# Surface energy and band gap for a set of films with (11-20) faces that contain oxygen

For 7 films with (11-20) faces that contain oxygen, the surface energy and band gap were calculated with PBEsol in GPAW 26.7.0, and the results are collected in the table.

```
crystal         crystal structure    film  surface energy (J/m²)  band gap (eV)
In2CO(11-20)                P-6m2   7.7 Å                   0.82          0.000
CoPtSeO(11-20)                R3m   4.6 Å                   0.85          0.000
NaNbO3(11-20)                 R3c  11.0 Å                   0.91          2.521
Ti2S2O(11-20)               P-6m2   8.4 Å                   0.99          0.000
NaMoO2(11-20)                R-3m   4.2 Å                   1.38          0.000
Y2O3(11-20)                 P-3m1   5.5 Å                   1.64          2.209
CoPdO2(11-20)                R-3m   5.6 Å                   1.74          0.000
```

Knowing the surface energy of a crystal in this table says little about its band gap. The highest surface energy in the table belongs to CoPdO2(11-20) (1.74 J/m²), the lowest to In2CO(11-20) (0.82 J/m²).